Work function and maximum atomic spin moment of films with (11-20) faces

This page collects the calculated work function and maximum atomic spin moment of 6 films with (11-20) faces, obtained with r2SCAN in VASP 6.6.1. Structures come from an earlier relaxation with PBE.

| crystal | crystal structure | film | work function (eV) | max. spin moment of an atom (μB) |
|---|---|---|---|---|
| CrSb(11-20) | NiAs type | 8.0 Å | 4.8 | 3.627 |
| FePd(11-20) | R-3m | 8.1 Å | 4.3 | 3.240 |
| CrAgS2(11-20) | R3m | 5.3 Å | 5.4 | 3.170 |
| PrHg2(11-20) | P6/mmm | 5.1 Å | 3.6 | 2.549 |
| Co2Pd(11-20) | CdI2 type | 3.9 Å | 4.5 | 2.122 |
| Co2Ir(11-20) | CdI2 type | 5.3 Å | 4.7 | 2.093 |

The work function ranges from 3.6 eV for PrHg2(11-20) to 5.4 eV for CrAgS2(11-20). There is no clear link between maximum atomic spin moment and work function here.